### Calculated effective electron mass, effective hole mass and band gap of single layers

The table below lists the effective electron mass, effective hole mass and band gap of 7 single layers. All values were calculated with GLLB-SC in GPAW 26.7.0. Before these calculations, the structures were relaxed with LDA.

\begin{tabular}{lrrr}
\hline
crystal & electron mass (mₑ) & hole mass (mₑ) & band gap (eV) \\
\hline
GaIn3Se3S & 0.2 & 2.704 & 2.56 \\
Ga4N3Cl3 & 0.4 & 2.414 & 4.53 \\
PtSnS4 & 0.5 & 0.509 & 2.12 \\
PtSnSe4 & 0.5 & 0.464 & 1.48 \\
Ba2GeSnTe4 & 0.3 & 0.331 & 0.72 \\
Ba2GeSnSe4 & 0.3 & 0.258 & 0.77 \\
SnSe & 0.1 & 0.089 & 1.23 \\
\hline
\end{tabular}

The largest effective hole mass in the table was found for GaIn3Se3S (2.704 mₑ), the smallest for SnSe (0.089 mₑ). A tendency was apparent for the effective hole mass to be larger in crystals whose band gap was larger. An exception to this tendency was SnSe: its band gap was larger than that of Ba2GeSnTe4 (1.23 eV against 0.72 eV), yet its effective hole mass was smaller (0.089 mₑ against 0.331 mₑ).